**Lattice parameter a and density of crystals of space group P4mm**

The table lists 10 crystals of space group P4mm. For each one it gives the lattice parameter a and density. All values were calculated with PBE+D3(BJ) in the unnamed plane-wave code.

| crystal | a (Å) | density (g/cm³) |
|---|---|---|
| MgSnO3 | 3.7339 | 4.564 |
| KNbO3 | 3.9828 | 4.581 |
| Zn3Cu5O8 | 3.8739 | 5.448 |
| Zn3Sn5O8 | 3.8937 | 5.616 |
| ZrCdBr2O2 | 3.6814 | 5.753 |
| Cd3Sn5O8 | 4.0421 | 6.247 |
| KBiO2 | 4.2602 | 6.617 |
| Zn3Pb5O8 | 4.0089 | 7.734 |
| CuBiO2 | 4.0608 | 8.918 |
| AgBiO2 | 4.0668 | 9.533 |

Crystals with a larger lattice parameter a tend to have a higher density as well. Compare KNbO3 (lattice parameter a 3.9828 Å, density 4.581 g/cm³) with ZrCdBr2O2 (lattice parameter a 3.6814 Å, density 5.753 g/cm³). KNbO3 has the larger lattice parameter a, yet the lower density. Of the crystals listed, 3 contain bismuth. Their density averages 8.356 g/cm³, against 5.706 g/cm³ for the others. The density is highest for AgBiO2 (9.533 g/cm³) and lowest for MgSnO3 (4.564 g/cm³). Cd3Sn5O8 and CuBiO2 have almost the same lattice parameter a, 4.0421 Å and 4.0608 Å. Their density differs clearly: 6.247 g/cm³ for Cd3Sn5O8, 8.918 g/cm³ for CuBiO2.